# Change in volume per atom and distance to the site's neighbours calculated for point defects in crystals that contain zirconium

Using MACE with MACE-MPA-0, we computed the change in volume per atom and distance to the site's neighbours of 9 point defects in crystals that contain zirconium, and the table reports the results.

```
crystal	crystal structure	defect	change in volume (%)	mean distance to neighbours (Å)
ZrHf	WC type	12.5% Ta	-1.45	3.148
ZrTi2TaSi8	Pmm2	6.25% Sb	2.78	2.684
ZrFe4P2	P4_2/mnm	As-doped, cell of 28 atoms	1.34	2.356
ZrHfN2	P-6m2	11.1% Na	0.22	2.361
Zr3NbC4	R-3m	Hf-doped, cell of 32 atoms	-0.33	2.328
Zr2HfN3	I4/mmm	6.67% C	0.25	2.274
BaZrO3	cubic perovskite	Sc-doped, cell of 40 atoms	-0.19	2.140
Zr3Hf3N4O6	Cm	12.5% C	0.34	2.151
ZrHfGe2O8	I-4	Cl-doped, cell of 24 atoms	4.39	2.288
```

Sorting the crystals by distance to the site's neighbours does not bring any clear order into their changes in volume per atom.